Minimum direct gaps of selected crystals of space group Amm2 that contain antimony

Calculation setup: PBE, code GPAW. The table gives minimum direct gaps for 7 crystals of space group Amm2 that contain antimony. The structures had been relaxed with PBEsol beforehand. Mean atomic mass is fixed by composition and is listed for reference, not as a result.

| crystal | mean atomic mass (u) | minimum direct gap (eV) |
|---|---|---|
| TaPb2SbO6 | 81.31 | 1.0 |
| Ti2TlSbO6 | 51.79 | 2.0 |
| Hf2TlSbO6 | 77.91 | 2.7 |
| Al2Ga2SbAs3 | 67.49 | 0.4 |
| Al3InSb4 | 85.35 | 0.9 |
| Al2Ga2Sb3P | 73.71 | 0.2 |
| Al3GaSb4 | 79.71 | 0.6 |

In this set, minimum direct gap does not follow mean atomic mass in any clear way. The largest minimum direct gap in the table belongs to Hf2TlSbO6 (2.7 eV), the smallest to Al2Ga2Sb3P (0.2 eV).